Results for crystals of space group Fm-3m that contain oxygen: calculated lattice parameter a and minimum direct gap

The table below lists the lattice parameter a and minimum direct gap of 7 crystals of space group Fm-3m that contain oxygen, calculated with LDA in Quantum ESPRESSO.

```
crystal    a (Å)  minimum direct gap (eV)
Ba2ZrHfO6   8.28                      3.4
La2GaBO6    7.36                      3.3
Ba3WO6      8.75                      2.7
Sr2MgSO6    7.41                      2.6
Ba2TaBiO6   8.49                      2.6
HfTiPb2O6   7.96                      2.5
Mg2HfTiO6   7.79                      1.2
```

The largest lattice parameter a in the table belongs to Ba3WO6, with 8.75 Å. At the other end of the range lies La2GaBO6, with 7.36 Å. No clear relation between minimum direct gap and lattice parameter a is apparent in this table.